Calculated values only: formation energy, band gap and mean nearest-neighbour distance of 13 crystals that contain lead, obtained with VASP at the rVV10 level.

\begin{tabular}{lrrrr}
\hline
crystal & structure & formation energy (eV/atom) & band gap (eV) & mean nearest-neighbour distance (Å) \\
\hline
ZnPbO2 & P4mm & -1.20 & 1.5 & 2.14 \\
MgPbSe2 & P3m1 & -0.76 & 0.8 & 2.69 \\
ScPbAsI2 & P-6m2 & -0.63 & 0.7 & 3.02 \\
ZnPbS2 & P3m1 & -0.62 & 0.7 & 2.49 \\
ZnPbSe2 & P3m1 & -0.46 & 0.5 & 2.62 \\
Pb2TeSe & Pmc2\_1 & -0.46 & 0.5 & 3.09 \\
PbS & rock salt & -0.69 & 0.5 & 3.01 \\
HgPbSe2 & P3m1 & -0.19 & 0.2 & 2.79 \\
GePb4C3 & P3m1 & 1.24 & 0.0 & 2.41 \\
SnPb3Se4 & C2/m & -0.36 & 0.0 & 2.82 \\
GePbSe2 & P4/mmm & -0.37 & 0.0 & 3.02 \\
Pb2Te5SeC & P3m1 & 0.37 & 0.0 & 2.94 \\
PbBiAsI2 & P-6m2 & -0.26 & 0.0 & 3.13 \\
\hline
\end{tabular}

A larger band gap tends to come with a lower formation energy in this set. HgPbSe2 and GePbSe2 go against this: HgPbSe2 has the larger band gap (0.2 eV against 0.0 eV), yet its formation energy is higher, -0.19 eV/atom against -0.37 eV/atom. Of all entries, GePb4C3 has the highest formation energy (1.24 eV/atom) and ZnPbO2 the lowest (-1.20 eV/atom).